Formation energy, mean nearest-neighbour distance and density of states near the Fermi level in a set of crystals of space group R-3m

The formation energy, mean nearest-neighbour distance and density of states near the Fermi level shown for the following 18 crystals of space group R-3m were obtained by calculation, with PBE as the method and Quantum ESPRESSO 7.5 as the code. The mean atomic mass comes from the formula of each crystal rather than from the calculations.

```
crystal	formation energy (eV/atom)	mean nearest-neighbour distance (Å)	mean atomic mass (u)	DOS within 0.2 eV of the Fermi level (states/eV per atom)
Al4AuPd	-0.524	2.57	68.6	0.344
LiY3Mg2Pd2	-0.302	2.87	66.9	0.842
YSc	0.077	3.40	66.9	1.726
Hf5C2N3	-1.491	2.28	95.8	0.225
In2TeS	-0.323	2.95	97.3	0.518
Hf2Ti2VN5	-1.543	2.16	57.4	0.469
Co3Pd	0.091	2.50	70.8	1.136
HgSnSe2	-0.255	2.96	119.3	0.404
MgSiAs2	-0.116	2.63	50.6	0.437
ZrNb4C2N3	-0.916	2.22	52.9	0.423
Zr3Hf2C5	-0.945	2.34	69.1	0.149
Ti2CN	-1.352	2.14	30.4	0.337
TaW4	-0.076	2.76	183.3	0.388
TiAlC2	-0.123	2.15	24.7	0.456
Hf3RuN4	-1.197	2.22	86.6	0.238
ZrHfTi2N4	-1.709	2.19	52.7	0.386
Al4CoNiRu2	-0.660	2.53	53.5	0.216
TiIn	-0.004	3.01	81.3	1.141
```

The largest mean nearest-neighbour distance in the table belongs to YSc, at 3.40 Å, and the smallest to Ti2CN, at 2.14 Å. On the whole, the mean nearest-neighbour distance and the formation energy rise together: a larger mean nearest-neighbour distance mostly goes with a higher formation energy. Compare In2TeS with Co3Pd: the mean nearest-neighbour distance is 2.95 Å for In2TeS and 2.50 Å for Co3Pd, so In2TeS has the larger mean nearest-neighbour distance. Its formation energy, however, is lower, -0.323 eV/atom against 0.091 eV/atom.